Listed here are 12 crystals that contain titanium together with their mean nearest-neighbour distance and formation energy. The calculations used MACE-MPA-0 as implemented in MACE 0.3.16.

```
crystal              mean nearest-neighbour distance (Å)  formation energy (eV/atom)
TiNiGe (Pnma)                                       2.46                      -0.680
HfTi3Si4 (P2_1/m)                                   2.49                      -0.766
ZrTi2MoSi4 (Pm)                                     2.49                      -0.679
TiIn (CsCl type)                                    2.93                      -0.023
Ti8C3N (C222)                                       2.07                      -0.821
HfTiC2 (P4/mmm)                                     2.26                      -0.890
Zr3Ti2N5 (C2/m)                                     2.19                      -1.705
Ti3NiPt2Ge3 (I-4m2)                                 2.53                      -0.766
TiTaMo2 (Heusler)                                   2.78                      -0.124
Ti3VCo8Sn4 (Pm-3m)                                  2.61                      -0.293
TiTaRu2 (P4/mmm)                                    2.68                      -0.562
TiCo3Ir3Mo (Pm)                                     2.60                      -0.312
```

As a rule, the entries with a larger mean nearest-neighbour distance are also those with a higher formation energy. Compare HfTi3Si4 with TiNiGe. HfTi3Si4 has the larger mean nearest-neighbour distance, 2.49 Å against 2.46 Å, and still its formation energy of -0.766 eV/atom is lower than the -0.680 eV/atom of TiNiGe. At the top of the range in formation energy stands TiIn with -0.023 eV/atom. At the bottom stands Zr3Ti2N5 with -1.705 eV/atom.